# Computed density of states near the Fermi level and maximum atomic spin moment for films that contain vanadium

The following table gives density of states near the Fermi level and maximum atomic spin moment for 6 films that contain vanadium. The values were obtained with PBE, as implemented in CP2K 2026.2. The crystal structures were relaxed beforehand with PBEsol.

| crystal | crystal structure | film | DOS within 0.2 eV of the Fermi level (states/eV per atom) | max. spin moment of an atom (μB) |
|---|---|---|---|---|
| V2Mn5Fe3B10(100) | – | 7 Å, V at the surface | 0.597 | 3.13 |
| VNi4Si2Ge(100) | – | 9 Å, V at the surface | 0.647 | 2.21 |
| VO2(100) | rutile | 4.5 Å | 0.369 | 1.16 |
| VWSi4(0001) | – | 9 Å, V at the surface | 0.548 | 1.01 |
| Ti4V2Ni3(111) | – | 10 Å, V at the surface | 1.991 | 0.00 |
| VWMo3C5(010) | – | 14 Å, V at the surface | 0.453 | 0.00 |

For these crystals, the maximum atomic spin moment and the density of states near the Fermi level appear unrelated.